## Results for crystals of four elements: effective electron mass and minimum direct gap

Calculated effective electron mass and minimum direct gap are given for 18 crystals of four elements. The calculations used PBE and were run in CP2K 2026.2. The calculations were performed on structures previously relaxed with PBEsol.

| crystal | structure | electron mass (mₑ) | minimum direct gap (eV) |
|---|---|---|---|
| GaCuSeS | Cc | 0.086 | 0.521 |
| YScAlN3 | Cm | 0.237 | 0.685 |
| Zn6CdHgS8 | P3m1 | 0.170 | 0.912 |
| ScAuSn2O6 | Pmm2 | 0.260 | 1.094 |
| CsPbIBr2 | Amm2 | 0.313 | 1.625 |
| BaSn2PbO6 | Amm2 | 0.226 | 1.672 |
| TaNbAg2O6 | R3 | 0.617 | 1.793 |
| ScAl2BiO6 | I-42m | 0.298 | 2.496 |
| LiGaSeS | I2_12_12_1 | 0.287 | 2.496 |
| Zr2SnPb3O9 | P4mm | 0.339 | 2.552 |
| ZrSnPb2O6 | I4mm | 0.310 | 2.594 |
| Li2Ta2PbO7 | I4/mmm | 0.462 | 2.967 |
| BaSc2TiO6 | Imm2 | 3.449 | 2.995 |
| CaSc2ZrO6 | P2_1/c | 1.406 | 3.319 |
| BaSrZr2O6 | P4/mmm | 0.470 | 3.524 |
| Y2AlGaO6 | Cm | 0.468 | 3.918 |
| KLaC2O6 | C2/m | 1.414 | 4.352 |
| LuScSi2O7 | C2 | 2.282 | 4.907 |

Crystals with a larger minimum direct gap tend to have a larger effective electron mass as well, though not in every case. A counterexample is ZrSnPb2O6 against TaNbAg2O6: its minimum direct gap is larger (2.594 eV against 1.793 eV), but its effective electron mass of 0.310 mₑ is smaller than the 0.617 mₑ of TaNbAg2O6.